### Calculated volumes per atom for crystals that contain antimony

Below are the volumes per atom for 11 crystals that contain antimony, calculated with LDA as implemented in SIESTA. The mean atomic mass does not depend on the calculations at all, as it is fixed by the formula.

```
crystal     structure  mean atomic mass (u)  volume per atom (Å³)
CoSbS           P2_13                 70.92                  15.6
V3Sb2            R-3m                 79.27                  17.0
Li2AgSb         F-43m                 60.88                  17.1
TiGaSb           Fdd2                 79.78                  17.7
V6Bi3Sb           R3m                105.44                  17.8
LiZr2Sb3        P-4m2                 92.44                  21.9
SnSb5             R32                121.25                  27.0
In3SbP2         I-4m2                 88.03                  27.9
AlGaIn2Sb4         Cm                101.67                  31.2
AlGaIn2Sb4        R3m                101.67                  31.2
SiPbSbAs          R3m                107.99                  32.0
```

Crystals with a larger volume per atom tend to have a higher mean atomic mass as well, though the trend is not strict. This does not hold for In3SbP2 and V6Bi3Sb: the volume per atom of In3SbP2 is larger (27.9 Å³ compared with 17.8 Å³), but its mean atomic mass is lower, 88.03 u against 105.44 u. Likewise, the volume per atom of AlGaIn2Sb4 (Cm) is larger than that of SnSb5 (31.2 Å³ compared with 27.0 Å³), although its mean atomic mass (101.67 u) is lower than the 121.25 u found for SnSb5. The volume per atom spans from 15.6 Å³ for CoSbS up to 32.0 Å³ for SiPbSbAs.